Results for elemental crystals: elastic constant C11, volume per atom and elastic constant C44

Listed below are 9 elemental crystals together with their elastic constant C11, volume per atom and elastic constant C44. These values were obtained from r2SCAN+rVV10 calculations in VASP 6.6.1.

| crystal | structure | C11 (GPa) | volume per atom (Å³) | C44 (GPa) |
|---|---|---|---|---|
| In | bcc | 40 | 26.11 | 7.9 |
| Ge | diamond | 129 | 22.76 | 67.5 |
| Si | diamond | 169 | 20.03 | 82.4 |
| Ti | fcc | 139 | 17.22 | 67.8 |
| Al | hcp | 144 | 15.91 | 21.0 |
| Ir | fcc | 645 | 14.22 | 283.9 |
| Rh | fcc | 459 | 13.66 | 202.7 |
| Cu | fcc | 212 | 11.35 | 97.5 |
| C | diamond | 1113 | 5.64 | 590.9 |

Of the crystals in the table, In has the largest volume per atom, at 26.11 Å³, and C has the smallest, at 5.64 Å³. In general, crystals with a higher elastic constant C11 have a smaller volume per atom, although the relation is not strict. One exception is Ir, compared with Cu. Although the elastic constant C11 of Ir is higher (645 GPa against 212 GPa), its volume per atom (14.22 Å³) is larger than that of Cu (11.35 Å³).